The following table contains calculated substitution energy and distance to the site's neighbours for 9 point defects in crystals that contain selenium. All calculations used MACE-MPA-0 and were run in MACE 0.3.16.

```
crystal       crystal structure                             defect  substitution energy (eV)  mean distance to neighbours (Å)
GaIn2Te2Se                 P3m1         Ge-doped, cell of 24 atoms                       0.4                            2.975
NbSeS                         –  Te-doped, sheet, cell of 36 atoms                       0.5                            2.853
Cd3Hg3Te4Se2                 Cm         Au-doped, cell of 24 atoms                       0.2                            2.742
CdCu2SnSe4                I-42m         Sb-doped, cell of 32 atoms                       0.9                            2.727
Mg2Cd4SeS5                 P3m1         In-doped, cell of 36 atoms                       1.8                            2.611
Cd3Hg3Se4S2                P3m1          P-doped, cell of 36 atoms                       0.9                            2.463
TiSnSe3S                      –  As-doped, sheet, cell of 36 atoms                       0.9                            2.446
GaSe                          –  Fe-doped, sheet, cell of 36 atoms                       1.9                            2.425
Be3CdSe3S                   R3m         Sb-doped, cell of 32 atoms                       2.8                            2.408
```

The distance to the site's neighbours ranges from 2.408 Å for Sb-doped Be3CdSe3S to 2.975 Å for Ge-doped GaIn2Te2Se. In most cases, a crystal whose substitution energy is higher has a distance to the site's neighbours that is smaller. In-doped Mg2Cd4SeS5 and As-doped TiSnSe3S depart from this trend: In-doped Mg2Cd4SeS5 has the higher substitution energy (1.8 eV against 0.9 eV), yet its distance to the site's neighbours is larger (2.611 Å against 2.446 Å). The defects considered are neutral. Defect energies are given with respect to the pure elements as the reservoirs for added or removed atoms.